# Density and mean nearest-neighbour distance for elemental crystals

Included here are 11 elemental crystals, each with its density and mean nearest-neighbour distance. The calculations were carried out in GPAW 26.7.0 at the PW91 level.

```
crystal,density (g/cm³),mean nearest-neighbour distance (Å)
Ca (fcc),1.59,3.90
C (P6_3/mmc),3.50,1.54
Ti (fcc),4.61,2.90
Sb (P4/mmm),6.77,3.09
Sn (I4_1/amd),6.97,3.07
Pb (diamond),7.96,3.04
Nb (fcc),8.27,2.98
Cd (fcc),8.27,3.17
Co (fcc),8.92,2.49
Pd (fcc),11.50,2.79
Ta (fcc),15.97,2.99
```

The density of a crystal here gives little indication of its mean nearest-neighbour distance. Across the set, mean nearest-neighbour distance ranges from 1.54 Å for C to 3.90 Å for Ca.